I used VASP with r2SCAN to calculate the densities of states at the Fermi level of the 12 crystals of space group P3m1 in this table. The geometries come from an earlier relaxation with PBEsol. The mean atomic mass column comes straight from the formula, not from the calculations.

| crystal | mean atomic mass (u) | DOS at the Fermi level (states/eV per atom) |
|---|---|---|
| FeMoBiP | 97.9 | 0.680 |
| GePbC | 97.3 | 0.344 |
| AlCuIr | 94.2 | 0.378 |
| TaNbP2 | 84.0 | 0.481 |
| TaNbN2 | 75.5 | 0.235 |
| AlCuRh | 64.5 | 0.418 |
| FeMoAsP | 64.4 | 0.608 |
| AlCoCu | 49.8 | 0.381 |
| AlNiCu | 49.7 | 0.479 |
| AlGa3P2N2 | 40.8 | 0.079 |
| SiGeC | 37.6 | 0.182 |
| NiSiN2 | 28.7 | 0.547 |

Of all entries, FeMoBiP comes out with the highest density of states at the Fermi level (0.680 states/eV per atom). The lowest density of states at the Fermi level is that of AlGa3P2N2, at 0.079 states/eV per atom. There is no clear tendency linking density of states at the Fermi level and mean atomic mass among these entries. The density of states at the Fermi level is almost equal for AlCuIr and AlCoCu, 0.378 states/eV per atom against 0.381 states/eV per atom, yet the mean atomic mass differs clearly, 94.2 u against 49.8 u. Taking only the 3 crystals that contain nitrogen, I get a mean density of states at the Fermi level of 0.287 states/eV per atom, against 0.439 states/eV per atom for all other entries.